Calculated Young's moduli for crystals that contain lead

LAMMPS was used to calculate the Young's moduli of 11 crystals that contain lead with EAM, and the results were entered in the table. The column of mean atomic masses was obtained from the formulas, not from the calculations.

\begin{tabular}{lrr}
\hline
crystal & mean atomic mass (u) & Young's modulus (GPa) \\
\hline
Au3Pb (Cu3Au type) & 199.5 & 51.00 \\
AlPb3 (Cu3Au type) & 162.1 & 37.76 \\
MgPb3 (Cu3Au type) & 161.5 & 34.99 \\
AgPb (P4/nmm) & 157.5 & 40.50 \\
AgPb (CsCl type) & 157.5 & 30.21 \\
Ag3Pb (Cu3Au type) & 132.7 & 48.47 \\
Ag3Pb (Fm-3m) & 132.7 & 35.31 \\
Cu2Pb (I4/mmm) & 111.4 & 61.91 \\
Cu3Pb (R-3m) & 99.5 & 78.50 \\
Al2Pb (CdI2 type) & 87.1 & 30.64 \\
Al3Pb (Cu3Au type) & 72.0 & 20.97 \\
\hline
\end{tabular}

Between the Young's modulus and the mean atomic mass, the table revealed no consistent tendency. The Young's modulus ranged from 20.97 GPa for Al3Pb to 78.50 GPa for Cu3Pb.